For 6 single layers, the table gives the effective electron mass and band gap as calculated with r2SCAN in GPAW. The structures come from an earlier relaxation with PBEsol.

| crystal | electron mass (mₑ) | band gap (eV) |
|---|---|---|
| ZnSiCl6 | 2.56 | 4.399 |
| NaBiCl4 | 0.60 | 3.211 |
| PbIBr | 0.32 | 3.128 |
| InI | 0.22 | 2.309 |
| HgSbSe2S | 0.19 | 1.107 |
| BaSb2Te4 | 0.13 | 1.090 |

Every crystal keeps its place when we switch the sorting from band gap to effective electron mass. The band gap is largest for ZnSiCl6 and smallest for BaSb2Te4: 4.399 eV against 1.090 eV.